Point defects in crystals that contain lead compared by outward shift of the neighbours, defect formation energy and maximum shift of a host atom

The following table collects calculated outward shift of the neighbours, defect formation energy and maximum shift of a host atom for 13 point defects in crystals that contain lead. We obtain them with PET-OMat-S in UPET.

| crystal | crystal structure | defect | mean outward shift of neighbours (Å) | defect formation energy (eV) | max. shift of a host atom (Å) |
|---|---|---|---|---|---|
| Mg2PbS3O12 | P6_3/m | Mg vacancy, cell of 35 atoms | 0.5 | 8.11 | 0.9 |
| SnPb2SeS2 | P3m1 | Pb vacancy (next to 6 S), +1% biaxial strain in the (0001) plane, cell of 23 atoms | 0.3 | 1.21 | 0.4 |
| Pb2TeSe | C2/m | Se vacancy (site 2 of 2), cell of 35 atoms | 0.2 | 2.13 | 0.2 |
| Pb3SeS2 | I4/mmm | Pb vacancy (next to 5 S and 1 Se), cell of 29 atoms | 0.1 | 1.85 | 0.2 |
| ZrHf2MoPb2 | Immm | Pb-on-Hf antisite, cell of 36 atoms | 0.1 | 1.42 | 0.1 |
| SnPbTeS | R3m | Sn vacancy, cell of 27 atoms | 0.1 | 0.93 | 0.3 |
| Sn3PbSe4 | Pm-3m | Pb-on-Se antisite (next to 6 Sn), cell of 32 atoms | 0.1 | 1.98 | 0.1 |
| Na2MgPb | P6_3/mmc | Pb vacancy, cell of 31 atoms | 0.0 | 1.79 | 0.0 |
| Pb4Se3S | Pmmm | S-on-Se antisite (site 1 of 2), cell of 32 atoms | 0.0 | 0.04 | 0.1 |
| Pb2SeS | R-3m | S-on-Se antisite, cell of 28 atoms | -0.1 | 0.05 | 0.1 |
| Li4ZnRh2Pb | R3m | Li vacancy (site 4 of 4), cell of 31 atoms | -0.1 | 1.17 | 0.3 |
| Si3GePb3C5 | P3m1 | Ge-on-Pb antisite (site 2 of 3), cell of 36 atoms | -0.2 | -2.27 | 0.3 |
| Ge11Pb | P3m1 | Ge vacancy (site 3 of 11), cell of 47 atoms | -0.6 | 0.08 | 2.4 |

As a rule, the defect formation energy is higher where the outward shift of the neighbours is larger. The Pb vacancy in SnPb2SeS2 runs against this tendency: its outward shift of the neighbours is larger than that of the Pb-on-Se antisite in Sn3PbSe4 (0.3 Å against 0.1 Å), yet its defect formation energy is lower (1.21 eV against 1.98 eV). Of all entries, the Mg vacancy in Mg2PbS3O12 has the largest outward shift of the neighbours, at 0.5 Å, and the Ge vacancy in Ge11Pb the smallest outward shift of the neighbours, at -0.6 Å.

All defects here carry no charge, and their energies assume that atoms are exchanged with the pure elements.